### Calculated bulk modulus, mean nearest-neighbour distance and Debye temperature of crystals that contain silicon

This table gives calculated values of the bulk modulus, mean nearest-neighbour distance and Debye temperature for 9 crystals that contain silicon. The calculations used MACE-MPA-0 as implemented in MACE 0.3.16.

\begin{tabular}{lrrrr}
\hline
crystal & structure & bulk modulus (GPa) & mean nearest-neighbour distance (Å) & elastic Debye temperature (K) \\
\hline
TaPtSi & half-Heusler & 248.93 & 2.580 & 157 \\
HfTa3Si4 & Pm & 184.76 & 2.509 & 391 \\
Ga4SiGeS2 & I-4 & 60.09 & 2.406 & 293 \\
PtIrSi & Pm & 228.12 & 2.402 & 227 \\
ZrHfCo4SiGe3 & Amm2 & 170.38 & 2.387 & 399 \\
CoNiRu2Si8 & C2/m & 175.44 & 2.329 & 416 \\
Hf2SiGeO8 & C2/m & 212.71 & 1.875 & 587 \\
Zr3Si2O10 & C2/m & 77.42 & 1.833 & 471 \\
MgZnSi2O6 & C2/c & 92.84 & 1.713 & 608 \\
\hline
\end{tabular}

Crystals with a higher Debye temperature tend to have a smaller mean nearest-neighbour distance. The trend does not hold everywhere. Compared with PtIrSi, HfTa3Si4 has a higher Debye temperature (391 K against 227 K), but its mean nearest-neighbour distance is larger (2.509 Å against 2.402 Å).